For 8 films with (100) faces that contain molybdenum the calculated work function and density of states near the Fermi level are given below. The calculations used r2SCAN and were run in VASP.

```
crystal,crystal structure,film,work function (eV),DOS within 0.2 eV of the Fermi level (states/eV per atom)
WMo(100),C2/m,4.4 Å,4.5,0.958
Mo2SiC(100),Pmn2_1,8.9 Å,4.4,0.686
NiRuMo(100),C2/m,9.3 Å,4.4,0.930
RuMo(100),C2,3.5 Å,4.3,1.091
W5Mo2(100),Fmmm,7.9 Å,4.3,0.798
TiMo8(100),I4/mmm,9.4 Å,4.1,0.738
WMo5(100),C2/m,15.4 Å,4.1,0.596
Ti3MoSi2C6(100),C2,14.5 Å,3.9,0.294
```

- Broadly, a higher density of states near the Fermi level comes with a larger work function in this table, although the pattern is not strict.
- The tendency does not hold for RuMo(100) and Mo2SiC(100). Although RuMo(100) has the higher density of states near the Fermi level, 1.091 states/eV per atom compared with 0.686 states/eV per atom, its work function of 4.3 eV is smaller than the 4.4 eV of Mo2SiC(100).
- Of all entries, WMo(100) shows the largest work function (4.5 eV) and Ti3MoSi2C6(100) the smallest (3.9 eV).